Maximum shift of a host atom and gap between filled and empty levels of point defects in crystals that contain sulfur

6 point defects in crystals that contain sulfur with their maximum shift of a host atom and gap between filled and empty levels, calculated with PBEsol in Quantum ESPRESSO.

```
crystal      crystal structure                                             defect  max. shift of a host atom (Å)  gap between filled and empty levels (eV)
La2SO2                   P-3m1                   H interstitial, cell of 31 atoms                           0.04                                      0.24
Cd5HgS6                   P3m1  Hg-on-Cd antisite (site 3 of 5), cell of 36 atoms                           0.03                                      0.49
LaCuSO                  P4/nmm                   H interstitial, cell of 33 atoms                           0.21                                      0.00
MgSc4ZnS8                F-43m                  Zn interstitial, cell of 29 atoms                           2.18                                      0.00
Zn2TeS                    P3m1                 Te-on-S antisite, cell of 36 atoms                           0.24                                      0.33
Cd3Hg3Se4S2               P3m1         Hg vacancy (site 2 of 3), cell of 35 atoms                           0.27                                      0.00
```

Crystals with a larger maximum shift of a host atom mostly have a smaller gap between filled and empty levels. An exception is the Te-on-S antisite in Zn2TeS: its maximum shift of a host atom is larger than that of the H interstitial in La2SO2 (0.24 Å against 0.04 Å), yet its gap between filled and empty levels is larger (0.33 eV against 0.24 eV).